Using VASP 6.6.1 at the rSCAN level, we calculated the maximum zone-centre phonon frequency without LO shift, minimum direct gap and volume per atom of 6 crystals with the rock-salt structure. The values are listed below. Note the mean atomic mass column: it comes straight from the formula rather than from the calculations.

| crystal | max. phonon at Γ, no LO shift (cm⁻¹) | minimum direct gap (eV) | volume per atom (Å³) | mean atomic mass (u) |
|---|---|---|---|---|
| PbS | 65.17 | 0.7 | 26.44 | 119.63 |
| CsCl | 101.43 | 5.5 | 42.80 | 84.18 |
| AgCl | 116.37 | 3.6 | 21.17 | 71.66 |
| KCl | 148.72 | 5.8 | 30.89 | 37.27 |
| KF | 199.95 | 6.9 | 18.60 | 29.05 |
| ScN | 319.11 | 1.3 | 11.42 | 29.48 |

If the crystals are compared in pairs, the one with the higher maximum zone-centre phonon frequency without LO shift usually has the smaller volume per atom. The trend does not hold everywhere. Compare CsCl and PbS, with a maximum zone-centre phonon frequency without LO shift of 101.43 cm⁻¹ and 65.17 cm⁻¹ respectively. Although CsCl has the higher maximum zone-centre phonon frequency without LO shift, its volume per atom of 42.80 Å³ is larger than the 26.44 Å³ found for PbS.